# Computed maximum gap near the Fermi level, maximum shift of a host atom and outward shift of the neighbours for point defects in crystals that contain tin

We computed the maximum gap near the Fermi level, maximum shift of a host atom and outward shift of the neighbours of 8 point defects in crystals that contain tin at the PBEsol level in VASP 6.6.1, and the table gathers the values.

| crystal | crystal structure | defect | max. gap near the Fermi level (eV) | max. shift of a host atom (Å) | mean outward shift of neighbours (Å) |
|---|---|---|---|---|---|
| SiGeSn2O8 | I-4 | Ge-on-Sn antisite (4-fold site), cell of 24 atoms | 1.259 | 0.228 | -0.2 |
| TiSnPb2O6 | P4mm | Sn-on-Pb antisite (12-fold site), cell of 30 atoms | 1.325 | 0.057 | 0.0 |
| SiSn3O8 | Immm | Sn vacancy (site 2 of 2), cell of 35 atoms | 0.844 | 0.183 | 0.1 |
| SnSiO4 | Cmmm | Si-on-Sn antisite, −1.5% biaxial strain in the (010) plane, cell of 24 atoms | 2.365 | 0.228 | -0.2 |
| MgSn2Br6 | P-31m | Mg-on-Sn antisite, cell of 27 atoms | 1.829 | 0.250 | -0.2 |
| HfGe2SnO8 | Cmm2 | Hf-on-Ge antisite (site 2 of 2), cell of 24 atoms | 2.296 | 0.147 | 0.1 |
| Si2GeSnO8 | Pm | Ge-on-Si antisite (site 2 of 2), cell of 48 atoms | 2.268 | 0.089 | 0.1 |
| TiGe2SnO8 | Cmmm | O vacancy (next to 2 Ge and 1 Ti), cell of 23 atoms | 0.259 | 0.160 | 0.0 |

As a rule, though not a strict one, the outward shift of the neighbours decreases as the maximum shift of a host atom increases. The Sn vacancy in SiSn3O8 and the Sn-on-Pb antisite in TiSnPb2O6 run against this pattern. The Sn vacancy in SiSn3O8 has the larger maximum shift of a host atom (0.183 Å vs. 0.057 Å), and still its outward shift of the neighbours, 0.1 Å, is larger than the 0.0 Å found for the Sn-on-Pb antisite in TiSnPb2O6. The maximum shift of a host atom ranges from 0.057 Å for the Sn-on-Pb antisite in TiSnPb2O6 to 0.250 Å for the Mg-on-Sn antisite in MgSn2Br6.